## Maximum atomic spin moment, gap between filled and empty levels, distance to the site's neighbours and change in volume per atom of selected lead-doped crystals that contain sulfur

For 8 lead-doped crystals that contain sulfur we give the maximum atomic spin moment, gap between filled and empty levels, distance to the site's neighbours and change in volume per atom. All values were computed with r2SCAN using the unnamed plane-wave code.

```
crystal      crystal structure                      defect  max. spin moment of an atom (μB)  gap between filled and empty levels (eV)  mean distance to neighbours (Å)  change in volume (%)
ZrP2S6                  P4_2/m  Pb-doped, cell of 36 atoms                             0.365                                      0.78                            2.610                  6.46
Cu2AgPS4                Pmn2_1  Pb-doped, cell of 32 atoms                             0.224                                      0.38                            2.763                  5.29
Ga2S3                       Cc  Pb-doped, cell of 30 atoms                             0.240                                      0.27                            2.679                  3.82
AlIn3S6                     R3  Pb-doped, cell of 40 atoms                             0.127                                      0.00                            2.741                  3.31
Ga2Ag2TeS3                  C2  Pb-doped, cell of 32 atoms                             0.155                                      0.09                            2.759                  2.98
Zn2AlCuS4                I-42m  Pb-doped, cell of 40 atoms                             0.131                                      0.09                            2.661                  2.77
Na2H6SeSO10                 P1  Pb-doped, cell of 40 atoms                             0.238                                      1.54                            2.600                  1.99
AgGaS2                   I-42d  Pb-doped, cell of 64 atoms                             0.139                                      0.13                            2.656                  1.63
```

The largest gap between filled and empty levels belongs to Pb-doped Na2H6SeSO10 (1.54 eV) and the smallest to Pb-doped AlIn3S6 (0.00 eV). On the whole, the gap between filled and empty levels is larger where the maximum atomic spin moment is larger. The tendency does not hold for Pb-doped ZrP2S6 and Pb-doped Na2H6SeSO10. Although Pb-doped ZrP2S6 has the larger maximum atomic spin moment of the two (0.365 μB, 0.238 μB), its gap between filled and empty levels of 0.78 eV is smaller than the 1.54 eV of Pb-doped Na2H6SeSO10. Compare Pb-doped Ga2S3 and Pb-doped Na2H6SeSO10: the maximum atomic spin moment is 0.240 μB and 0.238 μB, practically the same, but the gap between filled and empty levels is 0.27 eV and 1.54 eV.